### Calculated maximum shift of a host atom, density of states near the Fermi level and defect formation energy of point defects in crystals that contain molybdenum

We computed the maximum shift of a host atom, density of states near the Fermi level and defect formation energy of 14 point defects in crystals that contain molybdenum with r2SCAN in the unnamed plane-wave code. The values are listed below.

```json
[
  {"crystal": "W3MoSi8", "crystal structure": "P2/m", "defect": "C interstitial, cell of 25 atoms", "max. shift of a host atom (Å)": 0.25, "DOS within 0.4 eV of the Fermi level (states/eV per atom)": 0.1, "defect formation energy (eV)": 4.73},
  {"crystal": "Al8Mo3", "crystal structure": "C2/m", "defect": "Mo vacancy (11-fold site), cell of 32 atoms", "max. shift of a host atom (Å)": 0.19, "DOS within 0.4 eV of the Fermi level (states/eV per atom)": 0.3, "defect formation energy (eV)": 1.35},
  {"crystal": "AlMoB", "crystal structure": "Cmcm", "defect": "Mo vacancy, cell of 29 atoms", "max. shift of a host atom (Å)": 0.19, "DOS within 0.4 eV of the Fermi level (states/eV per atom)": 0.3, "defect formation energy (eV)": 2.87},
  {"crystal": "W3Mo5N8", "crystal structure": "Cm", "defect": "N vacancy (site 3 of 6), cell of 31 atoms", "max. shift of a host atom (Å)": 0.18, "DOS within 0.4 eV of the Fermi level (states/eV per atom)": 0.4, "defect formation energy (eV)": 2.17},
  {"crystal": "W3Mo2N5", "crystal structure": "Cm", "defect": "W vacancy (site 3 of 3), cell of 29 atoms", "max. shift of a host atom (Å)": 0.14, "DOS within 0.4 eV of the Fermi level (states/eV per atom)": 0.4, "defect formation energy (eV)": -2.32},
  {"crystal": "TaMoN2", "crystal structure": "P-6", "defect": "Mo vacancy (site 2 of 3), cell of 35 atoms", "max. shift of a host atom (Å)": 0.12, "DOS within 0.4 eV of the Fermi level (states/eV per atom)": 0.3, "defect formation energy (eV)": -1.08},
  {"crystal": "Re3MoTe4S4", "crystal structure": "R3m", "defect": "Mo-on-Te antisite (next to 3 Re), cell of 48 atoms", "max. shift of a host atom (Å)": 0.10, "DOS within 0.4 eV of the Fermi level (states/eV per atom)": 0.3, "defect formation energy (eV)": 2.99},
  {"crystal": "Al5Mo", "crystal structure": "R-3c", "defect": "Mo vacancy, cell of 35 atoms", "max. shift of a host atom (Å)": 0.07, "DOS within 0.4 eV of the Fermi level (states/eV per atom)": 0.3, "defect formation energy (eV)": 3.25},
  {"crystal": "TaW2Mo2N5", "crystal structure": "P-6m2", "defect": "N vacancy (next to 6 W), cell of 39 atoms", "max. shift of a host atom (Å)": 0.06, "DOS within 0.4 eV of the Fermi level (states/eV per atom)": 0.4, "defect formation energy (eV)": -0.09},
  {"crystal": "NiPtMo", "crystal structure": "Imm2", "defect": "Mo-on-Ni antisite, cell of 27 atoms", "max. shift of a host atom (Å)": 0.05, "DOS within 0.4 eV of the Fermi level (states/eV per atom)": 0.7, "defect formation energy (eV)": 1.08},
  {"crystal": "WMoC", "crystal structure": "I-4m2", "defect": "H interstitial, cell of 31 atoms", "max. shift of a host atom (Å)": 0.05, "DOS within 0.4 eV of the Fermi level (states/eV per atom)": 0.4, "defect formation energy (eV)": 0.08},
  {"crystal": "W7Mo", "crystal structure": "C2/m", "defect": "Mo vacancy, cell of 31 atoms", "max. shift of a host atom (Å)": 0.03, "DOS within 0.4 eV of the Fermi level (states/eV per atom)": 0.5, "defect formation energy (eV)": 3.55},
  {"crystal": "RuMo", "crystal structure": "WC type", "defect": "Mo-on-Ru antisite, +1.2% biaxial strain in the (0001) plane, cell of 36 atoms", "max. shift of a host atom (Å)": 0.03, "DOS within 0.4 eV of the Fermi level (states/eV per atom)": 0.9, "defect formation energy (eV)": 1.04},
  {"crystal": "CrMoCN", "crystal structure": "P-6m2", "defect": "C-on-N antisite, cell of 32 atoms", "max. shift of a host atom (Å)": 0.01, "DOS within 0.4 eV of the Fermi level (states/eV per atom)": 0.4, "defect formation energy (eV)": 0.91}
]
```

Looking down the table, one sees that the maximum shift of a host atom mostly runs opposite to the density of states near the Fermi level: crystals with a higher density of states near the Fermi level usually have a smaller maximum shift of a host atom. A comparison of the N vacancy in W3Mo5N8 with the Mo vacancy in Al5Mo runs against this tendency: the N vacancy in W3Mo5N8 has a higher density of states near the Fermi level (0.4 states/eV per atom against 0.3 states/eV per atom), and yet its maximum shift of a host atom, 0.18 Å, is larger than the 0.07 Å of the Mo vacancy in Al5Mo. The defects are neutral, and their energies refer to atoms exchanged with the pure elements.